Calculated maximum zone-centre phonon frequency without LO shift, product of resistivity and mean free path and Drude plasma energy of crystals of two elements

The table below lists the maximum zone-centre phonon frequency without LO shift, product of resistivity and mean free path and Drude plasma energy of 12 crystals of two elements, calculated with PBE+D3(BJ) in GPAW.

```
crystal            max. phonon at Γ, no LO shift (cm⁻¹)  resistivity × mean free path (×10⁻¹⁶ Ω m²)  Drude plasma energy (eV)
TiSe2 (CdI2 type)                                 312.1                                      30.662                     2.789
HfTe2 (CdI2 type)                                 186.4                                      32.645                     2.920
FeS (P4/nmm)                                      418.6                                      18.659                     3.097
TaS2 (P6_3/mmc)                                   397.7                                      15.229                     3.192
ZrTe2 (CdI2 type)                                 223.1                                      27.929                     3.208
TiTe2 (CdI2 type)                                 281.5                                      20.614                     3.471
NbSe2 (R-3m)                                      313.3                                      13.945                     4.261
TaSe2 (R-3m)                                      269.4                                      14.272                     4.476
TaSe2 (CdI2 type)                                 268.6                                      14.034                     4.627
TaS2 (CdI2 type)                                  376.6                                      12.659                     4.834
IrTe2 (CdI2 type)                                 177.6                                      12.301                     5.307
NiTe2 (CdI2 type)                                 225.0                                      12.349                     5.436
```

As a rule, though with some exceptions, the crystals with the higher Drude plasma energies have the smaller products of resistivity and mean free path. For ZrTe2 (Drude plasma energy 3.208 eV, product of resistivity and mean free path 27.929 ×10⁻¹⁶ Ω m²) and FeS (Drude plasma energy 3.097 eV, product of resistivity and mean free path 18.659 ×10⁻¹⁶ Ω m²), the tendency fails: the higher Drude plasma energy belongs to ZrTe2, yet its product of resistivity and mean free path is larger. NiTe2 shows the highest Drude plasma energy in the table (5.436 eV), while the lowest belongs to TiSe2 (2.789 eV).